Calculated longitudinal speed of sound, minimum optical phonon frequency and shear modulus of crystals that contain bismuth

This section collects the longitudinal speed of sound, minimum optical phonon frequency and shear modulus of 8 crystals that contain bismuth. Every value was obtained from LDA calculations carried out in CP2K.

| crystal | longitudinal speed of sound (km/s) | min. optical phonon at Γ (cm⁻¹) | shear modulus (GPa) |
|---|---|---|---|
| Ga2InBi2P (I-4m2) | 3.5 | 25.13 | 22.30 |
| Bi3Sb (Pm) | 2.7 | 29.59 | 20.52 |
| GeBi2Te2Se2 (R-3m) | 3.2 | 30.24 | 21.44 |
| BiPTe2S (R3m) | 3.4 | 38.83 | 25.63 |
| Ni3Sn2Bi2 (Cm) | 3.9 | 78.62 | 42.39 |
| Ca6BiSbN2 (Fm-3m) | 5.5 | 80.36 | 54.90 |
| Ca6SnBiN2 (Fm-3m) | 5.2 | 82.58 | 46.85 |
| TiCoBi (half-Heusler) | 4.7 | 211.52 | 59.31 |

Sorting the crystals by shear modulus reveals a general tendency for the minimum optical phonon frequency to be higher where the shear modulus is higher. The trend does not hold for every pair. For Ga2InBi2P the shear modulus is 22.30 GPa, higher than the 20.52 GPa of Bi3Sb, but the minimum optical phonon frequency of Ga2InBi2P is 25.13 cm⁻¹, which is lower than the 29.59 cm⁻¹ found for Bi3Sb.